Sheets that contain vanadium compared by mean nearest-neighbour distance and maximum atomic spin moment

The following table gives calculated mean nearest-neighbour distance and maximum atomic spin moment for 8 sheets that contain vanadium. The calculations used PBEsol and were carried out in SIESTA.

```
crystal	mean nearest-neighbour distance (Å)	max. spin moment of an atom (μB)
NbVAs2Br2	2.53	0.795
TaNbV2As4Br4	2.53	0.865
TaVAs2Br2	2.54	0.947
VAlTe2Se2	2.57	1.016
ZrHfV2Se5S3	2.49	1.228
Ta2V2TeSe7	2.55	1.415
Ta2NbVTeSe7	2.58	1.549
VCrBr6	2.49	2.915
```

Of the crystals listed, VCrBr6 has the largest maximum atomic spin moment (2.915 μB) and NbVAs2Br2 has the smallest maximum atomic spin moment (0.795 μB). In this table, mean nearest-neighbour distance and maximum atomic spin moment show no clear relation to each other.